Crystals that contain aluminium: calculated minimum direct gaps

Using GPAW with PBE0@PBE, we calculated the minimum direct gaps of 12 crystals that contain aluminium, and the results are collected in the table. Geometries come from an earlier relaxation with PBE. Values of mean atomic mass follow from the formula alone.

```
crystal           minimum direct gap (eV)  mean atomic mass (u)
Al3GaIn2P6 (Cm)                       2.8                 47.18
Al2Tl2SO3 (R-3m)                      3.7                 67.85
Al12Sb3As8P (Cm)                      2.8                 54.98
AlGa3O6 (R3)                          5.5                 33.21
AlGa2As2P (P3m1)                      2.2                 57.87
Al5GaAs3P3 (Cm)                       2.9                 43.53
YAl2InN4 (Pm)                         3.3                 39.21
Zn2Al3GaO8 (Cm)                       4.8                 29.24
Al5GaInAs7 (Cm)                       2.4                 60.28
LaYAl2O6 (Imm2)                       6.8                 37.78
Al7GaN8 (P3m1)                        5.4                 23.17
LuYAl2O6 (I-42m)                      6.4                 41.38
```

Values of minimum direct gap range from 2.2 eV for AlGa2As2P up to 6.8 eV for LaYAl2O6. Minimum direct gap and mean atomic mass tend to move in opposite directions here: where the minimum direct gap is larger, the mean atomic mass is usually lower.

Consider Al2Tl2SO3 and Al3GaIn2P6. Although the minimum direct gap of Al2Tl2SO3 is larger (3.7 eV against 2.8 eV), its mean atomic mass is higher: 67.85 u against 47.18 u. Mean minimum direct gap: 5.4 eV for the 5 crystals that contain oxygen, 3.1 eV for the others.